For 9 crystals that contain tantalum, the band gap, density and mean nearest-neighbour distance were calculated with r2SCAN+D3(BJ)-ATM in the unnamed plane-wave code. The results are listed in the table below. The mean atomic masses are determined by the formulas, not by the calculations.

| crystal | mean atomic mass (u) | band gap (eV) | density (g/cm³) | mean nearest-neighbour distance (Å) |
|---|---|---|---|---|
| KLiTaNbO6 (R3) | 41.59 | 3.314 | 5.58 | 1.99 |
| YScTaNbO8 (P2) | 44.64 | 4.195 | 6.18 | 1.96 |
| YScTa2O8 (P2) | 51.98 | 4.735 | 7.15 | 1.96 |
| Ta2Se5 (C2/c) | 108.11 | 0.174 | 7.44 | 2.44 |
| LaTaO4 (P2/c) | 63.98 | 4.449 | 7.75 | 2.00 |
| HfTaSe4 (P2/m) | 112.55 | 0.000 | 7.90 | 2.61 |
| Ba2TaBiO6 (R-3) | 76.06 | 2.891 | 8.06 | 2.17 |
| TaNO (P2_1/c) | 70.32 | 2.342 | 11.00 | 2.02 |
| Ta5W2C7 (R-3m) | 96.89 | 0.000 | 14.84 | 2.20 |

Crystals with a higher mean atomic mass tend to have a larger mean nearest-neighbour distance. YScTa2O8 and KLiTaNbO6 run against this tendency. Although the mean atomic mass of YScTa2O8 is higher, 51.98 u as against 41.59 u, its mean nearest-neighbour distance (1.96 Å) is smaller than that of KLiTaNbO6 (1.99 Å).